I ran PET-OMat-S calculations in UPET for 12 crystals that contain scandium, and the table below gives the mean nearest-neighbour distance and formation energy that came out of them. The mean atomic mass is listed only for reference, since it follows from the formula rather than from the calculations.

| crystal | structure | mean nearest-neighbour distance (Å) | formation energy (eV/atom) | mean atomic mass (u) |
|---|---|---|---|---|
| Sc3Al3GaBN8 | Pm | 1.8558 | -1.182 | 25.53 |
| ScAl2InN4 | Aem2 | 1.9657 | -1.084 | 33.72 |
| ScVB2 | P2_1/m | 2.0709 | -0.523 | 29.38 |
| Y2Sc5GaN8 | C222 | 2.2643 | -1.596 | 36.52 |
| Sc5GeTe4 | I4/m | 2.7817 | -1.104 | 80.78 |
| YSc2GaN4 | I-4m2 | 2.2458 | -1.322 | 38.07 |
| ScInN2 | C2/m | 2.2768 | -0.811 | 46.95 |
| ScRuGe | P-62m | 2.6114 | -0.758 | 72.89 |
| Sc2AlBP4 | Cm | 2.2266 | -0.512 | 31.45 |
| Sc5Pb3 | P6_3/mcm | 2.9663 | -0.472 | 105.80 |
| Sc2ZnSnN4 | Pm | 2.0716 | -0.832 | 41.25 |
| YSc4GaN6 | P4mm | 2.1731 | -1.549 | 35.21 |

The mean nearest-neighbour distance ranges from 1.8558 Å for Sc3Al3GaBN8 up to 2.9663 Å for Sc5Pb3. The mean atomic mass and the mean nearest-neighbour distance broadly go together here, so that a higher mean atomic mass usually comes with a larger mean nearest-neighbour distance. Not every pair fits, though. Sc2ZnSnN4 has a mean atomic mass of 41.25 u and Y2Sc5GaN8 one of 36.52 u, so Sc2ZnSnN4 is the one with the higher mean atomic mass, and still its mean nearest-neighbour distance of 2.0716 Å is smaller than the 2.2643 Å of Y2Sc5GaN8.